# Computed values of mean nearest-neighbour distance and work function for films with (100) faces

Every value in the table below is a calculated one: GPAW 26.7.0 was used with PBEsol to obtain the mean nearest-neighbour distance and work function of 14 films with (100) faces.

```
crystal        crystal structure                    film  mean nearest-neighbour distance (Å)  work function (eV)
Ta2NbC3(100)                C2/m                   6.7 Å                                2.144                 3.5
MgPb(100)                   C2/m                  16.4 Å                                3.124                 3.8
Al3Co2(100)                 C2/m                   3.7 Å                                2.356                 4.0
TiSi2(100)                     –  7 Å, Ti at the surface                                2.456                 4.0
Nb2CN(100)                  Imm2                   4.5 Å                                2.085                 4.0
YNi2B2C(100)              I4/mmm                   5.3 Å                                1.821                 4.2
Nb3WC2(100)                    –  11 Å, W at the surface                                2.122                 4.2
WMo(100)                    Cmmm                   4.7 Å                                2.645                 4.2
Mn2AlB2(100)                Cmmm                   5.7 Å                                1.994                 4.3
Si2Sn(100)                I4/mmm                   5.0 Å                                2.607                 4.4
FeNi(100)                 P4/nmm                   6.1 Å                                2.387                 4.4
GaPt2Sb(100)              Pmn2_1                   7.6 Å                                2.512                 4.7
PdPtSiGe(100)             Pmn2_1                   3.6 Å                                2.418                 4.8
NiCu5(100)                  C2/m                   6.1 Å                                2.479                 5.0
```

Of all the crystals in the table, MgPb(100) has the largest mean nearest-neighbour distance, at 3.124 Å, and YNi2B2C(100) the smallest mean nearest-neighbour distance, at 1.821 Å. There is no obvious tendency connecting mean nearest-neighbour distance and work function in this table, so one cannot be used to guess the other. Ta2NbC3(100) and Nb3WC2(100) have nearly the same mean nearest-neighbour distance, 2.144 Å and 2.122 Å, but clearly different values of work function: 3.5 eV and 4.2 eV.